### Density of states near the Fermi level and lattice parameter a of crystals of space group R3m

Here we have calculated the density of states near the Fermi level and lattice parameter a for 11 crystals of space group R3m, using rVV10 as the method and the unnamed code as the program, and collected the results in a table.

```
crystal	DOS within 0.2 eV of the Fermi level (states/eV per atom)	a (Å)
NbO2	0.82	3.0013
MgTiSnTe4	0.50	4.1757
ScGaGeS4	0.21	3.6734
TiHgSnTe4	0.54	4.1996
Ge2C3	0.15	2.9224
NbSnPbC	0.51	3.4392
ReSeS	0.93	3.2357
NbSe2	0.99	3.5069
Si2GeC2	0.19	3.0890
MgSiTe3	0.51	3.9895
TaSe2	0.85	3.4967
```

Reading down the column, we find that the density of states near the Fermi level is highest for NbSe2, at 0.99 states/eV per atom, and lowest for Ge2C3, at 0.15 states/eV per atom. For these crystals, the lattice parameter a varies without any clear link to the density of states near the Fermi level. The mean density of states near the Fermi level is 0.18 states/eV per atom for the 3 crystals that contain germanium and 0.71 states/eV per atom for the crystals that remain.